# Calculated mean nearest-neighbour distance, lattice parameter b and maximum zone-centre phonon frequency without LO shift for crystals of space group Cmmm that contain silicon

This table holds mean nearest-neighbour distance, lattice parameter b and maximum zone-centre phonon frequency without LO shift for 7 crystals of space group Cmmm that contain silicon, each obtained from PBE calculations run in CP2K.

```
crystal	mean nearest-neighbour distance (Å)	b (Å)	max. phonon at Γ, no LO shift (cm⁻¹)
HfSi	2.70	4.86	311
ZrSi	2.75	4.85	318
TiSi	2.64	4.19	353
NbSi	2.60	4.72	396
VSi	2.48	4.25	420
SnSiO4	1.86	6.52	789
TiSiO4	1.84	6.36	828
```

The maximum zone-centre phonon frequency without LO shift and the mean nearest-neighbour distance tend to move in opposite directions across the table. Counterexample: ZrSi, maximum zone-centre phonon frequency without LO shift 318 cm⁻¹, mean nearest-neighbour distance 2.75 Å, against HfSi, maximum zone-centre phonon frequency without LO shift 311 cm⁻¹, mean nearest-neighbour distance 2.70 Å. The maximum zone-centre phonon frequency without LO shift is higher for ZrSi, the mean nearest-neighbour distance larger. TiSiO4 has the highest maximum zone-centre phonon frequency without LO shift in the table, 828 cm⁻¹, and HfSi the lowest, 311 cm⁻¹.